**Crystals that contain bismuth: elastic constant C12 and mean nearest-neighbour distance**

For each of 14 crystals that contain bismuth, the table gives the elastic constant C12 and mean nearest-neighbour distance as calculated with PET-OMat-S in UPET.

| crystal | C12 (GPa) | mean nearest-neighbour distance (Å) |
|---|---|---|
| Au5Bi (R32) | 93.08 | 2.93 |
| Lu2BiSb (R-3m) | 30.88 | 3.07 |
| Na5Sr2Bi3 (I4/mmm) | 12.83 | 3.40 |
| Li2NbBiO6 (R3) | 51.84 | 1.99 |
| SrHfBi2Sb4 (P4/mmm) | 50.54 | 3.27 |
| Eu3BiP (P-6m2) | 32.51 | 2.98 |
| YFeBi2O6 (R3) | 103.68 | 2.14 |
| LaAlBi2O6 (R3) | 133.90 | 2.09 |
| CuBiSe2 (R3m) | 39.27 | 2.57 |
| BaSrIn4Bi4 (P-3m1) | 22.07 | 3.06 |
| MnPdBiSb (P3m1) | 48.56 | 2.75 |
| Fe12SnPbBi2 (P-6m2) | 52.58 | 2.55 |
| Ga4In4BiSb3As4 (R3m) | 29.35 | 2.59 |
| Sr3BiP (P-6m2) | 30.49 | 3.07 |

- The highest elastic constant C12 in the table belongs to LaAlBi2O6, at 133.90 GPa, and the lowest to Na5Sr2Bi3, at 12.83 GPa.
- The elastic constants C12 and mean nearest-neighbour distances broadly run in opposite directions: crystals with a higher elastic constant C12 mostly show a smaller mean nearest-neighbour distance.
- Compare SrHfBi2Sb4 with Ga4In4BiSb3As4: the elastic constant C12 is 50.54 GPa for SrHfBi2Sb4 and 29.35 GPa for Ga4In4BiSb3As4, so higher for SrHfBi2Sb4, whereas the mean nearest-neighbour distance of SrHfBi2Sb4, 3.27 Å, is larger than that of Ga4In4BiSb3As4, 2.59 Å.
- Another exception is found for Au5Bi and CuBiSe2. Of the two, Au5Bi has the higher elastic constant C12, at 93.08 GPa against 39.27 GPa, but its mean nearest-neighbour distance (2.93 Å) is larger than that of CuBiSe2 (2.57 Å).
- Averaged over the 3 crystals that contain oxygen, the elastic constant C12 is 96.47 GPa. For the others the mean is 40.20 GPa.